Computed minimum direct gaps for crystals of three elements

Calculations with AM05 in ABINIT provided the minimum direct gaps of 8 crystals of three elements, which are listed in the table below. The structures were taken from an earlier relaxation with LDA. The mean atomic mass requires no calculation, since it is determined by the formula alone.

| crystal | structure | minimum direct gap (eV) | mean atomic mass (u) |
|---|---|---|---|
| HfSi2O6 | C222 | 5.5 | 36.7 |
| TiSiO4 | Cmmm | 1.1 | 23.3 |
| CdSnO3 | R-3 | 1.4 | 55.8 |
| Cs2SnCl6 | Fm-3m | 2.5 | 66.4 |
| K2SnCl6 | Fm-3m | 2.3 | 45.5 |
| Rb2SnCl6 | Fm-3m | 2.4 | 55.8 |
| SnSiO4 | Cmmm | 2.3 | 35.1 |
| SiGeO4 | Cmmm | 3.3 | 27.5 |

The values in the table reveal no clear connection between mean atomic mass and minimum direct gap. When one element is exchanged for the next member further down its group, as in K2SnCl6 2.3 eV, Rb2SnCl6 2.4 eV, Cs2SnCl6 2.5 eV, the minimum direct gap grows each time.